Calculated change in volume per atom, distance to the site's neighbours and density of states near the Fermi level for point defects in crystals that contain germanium

Using the unnamed code with PBEsol, we calculated the change in volume per atom, distance to the site's neighbours and density of states near the Fermi level for 12 point defects in crystals that contain germanium. The table shows what came out.

\begin{tabular}{lrrrrr}
\hline
crystal & crystal structure & defect & change in volume (\%) & mean distance to neighbours (Å) & DOS within 0.4 eV of the Fermi level (states/eV per atom) \\
\hline
MnCo2Ge & Heusler & Ni-doped, cell of 32 atoms & 0.5 & 2.4699 & 0.445 \\
Ni4Pt4Si5Ge3 & Pm & Fe-doped, cell of 32 atoms & -0.3 & 2.5436 & 0.279 \\
Si7Ge4C3 & R3m & 8.33\% P & -1.0 & 2.2464 & 0.158 \\
Ni2Pt2Si3Ge & Pm & 25\% Pd & -0.3 & 2.6324 & 0.262 \\
Si2GeSnC2 & P3m1 & P-doped, cell of 36 atoms & 3.2 & 2.3440 & 0.160 \\
SiGe4Sn2Pb & Pm & 25\% Bi & 2.2 & 2.7589 & 0.282 \\
Ge & diamond & 1.85\% Li & 0.0 & 2.4232 & 0.131 \\
Ti2SiGe & Pm & Zn-doped, cell of 32 atoms & 0.4 & 2.7517 & 0.590 \\
PdGe & Pnma & 6.25\% Si & -0.5 & 2.6024 & 0.279 \\
Ge5Sn7 & Cm & 14.3\% As & -2.2 & 2.5850 & 0.251 \\
FeGe2 & I4/mcm & Sb-doped, cell of 24 atoms & 2.2 & 2.9213 & 0.600 \\
W3MoSi4Ge4 & I4mm & 12.5\% In & 2.6 & 2.7460 & 0.232 \\
\hline
\end{tabular}

Of the crystals in the table, Sb-doped FeGe2 has the largest distance to the site's neighbours, at 2.9213 Å, and Si7Ge4C3 with 8.33% P has the smallest distance to the site's neighbours, at 2.2464 Å. On the whole, the density of states near the Fermi level goes up with the distance to the site's neighbours: where the distance to the site's neighbours is larger, the density of states near the Fermi level tends to be higher too. Not every pair fits. W3MoSi4Ge4 with 12.5% In has a distance to the site's neighbours of 2.7460 Å and Ni-doped MnCo2Ge one of 2.4699 Å, so the distance to the site's neighbours of W3MoSi4Ge4 with 12.5% In is larger, but the density of states near the Fermi level of W3MoSi4Ge4 with 12.5% In is lower: 0.232 states/eV per atom, compared with 0.445 states/eV per atom for Ni-doped MnCo2Ge.